The distance to the site's neighbours, density of states near the Fermi level, substitution energy and change in volume per atom of gold-doped crystals

The following table gives the distance to the site's neighbours, density of states near the Fermi level, substitution energy and change in volume per atom of 9 gold-doped crystals. Every value in it was calculated with HSE06 in the unnamed code.

```
crystal  crystal structure                      defect  mean distance to neighbours (Å)  DOS within 0.4 eV of the Fermi level (states/eV per atom)  substitution energy (eV)  change in volume (%)
Ti                     hcp  Au-doped, cell of 36 atoms                             2.90                                                      0.704                    -0.519                 -0.23
AgPt3           Cu3Au type  Au-doped, cell of 32 atoms                             2.83                                                      0.628                     0.228                  0.54
AlRu             CsCl type  Au-doped, cell of 32 atoms                             2.60                                                      0.576                     3.145                  1.13
Ti2Pd               I4/mmm  Au-doped, cell of 27 atoms                             2.76                                                      0.512                     0.640                  0.72
In                  I4/mmm  Au-doped, cell of 32 atoms                             3.25                                                      0.395                    -0.019                 -1.25
Ni2Ge             P6_3/mmc  Au-doped, cell of 36 atoms                             2.68                                                      0.377                     0.983                  2.17
MoN               P6_3/mmc  Au-doped, cell of 32 atoms                             2.35                                                      0.308                     6.155                  2.10
TiPt3             P6_3/mmc  Au-doped, cell of 32 atoms                             2.79                                                      0.268                     1.188                  0.50
MoP2                Cmc2_1  Au-doped, cell of 36 atoms                             2.59                                                      0.120                     4.479                  1.72
```

If we sort the table by density of states near the Fermi level, Au-doped MoP2 comes at one end with 0.120 states/eV per atom and Au-doped Ti at the other with 0.704 states/eV per atom. On the whole, crystals with a higher substitution energy have a lower density of states near the Fermi level, though the rule is not strict. Compare Au-doped AlRu and Au-doped In. The substitution energy is 3.145 eV for Au-doped AlRu and -0.019 eV for Au-doped In, the density of states near the Fermi level 0.576 states/eV per atom and 0.395 states/eV per atom. Here the crystal with the higher substitution energy has the higher density of states near the Fermi level, contrary to the trend. All defects here carry no charge. Their energies assume that atoms are exchanged with the pure elements.